Calculated band gap on the k-point mesh and lattice parameter a of crystals of space group P-6c2

The table lists the band gap on the k-point mesh and lattice parameter a of 12 crystals of space group P-6c2, calculated with PBE+U in VASP 6.6.1. A gap below 0.1 eV counts as zero. The mean atomic mass is not a calculated result but follows from the formula.

```
crystal    gap on the k-point mesh (eV)  a (Å)  mean atomic mass (u)
KZn3FeF9                            1.9  7.187                    33
RbTaMn3O9                           0.4  7.441                    41
NaBe3NiF9                           6.3  6.426                    20
CsBe3NiF9                           6.3  6.868                    28
RbVMn3O9                            0.1  7.305                    32
Gd5Pb3C                             0.0  9.297                   158
CsVSi3O9                            1.6  6.910                    29
KMnZn3F9                            2.7  7.167                    33
EuSi3GeO9                           2.0  6.551                    32
RbFeAs3O9                           1.3  7.191                    36
CsZn3FeF9                           1.9  7.561                    40
KMnBe3F9                            5.0  6.761                    21
```

At the extremes of lattice parameter a stand Gd5Pb3C with 9.297 Å and NaBe3NiF9 with 6.426 Å. Where the lattice parameter a is larger, the mean atomic mass tends to be higher too. The trend fails for CsBe3NiF9 against EuSi3GeO9. With the larger lattice parameter a (6.868 Å against 6.551 Å), CsBe3NiF9 has the lower mean atomic mass (28 u against 32 u). For the 3 crystals that contain beryllium, the lattice parameter a averages 6.685 Å. For the others it averages 7.401 Å.

Such calculations cannot tell whether each of these crystals can be made. Some exist only on paper.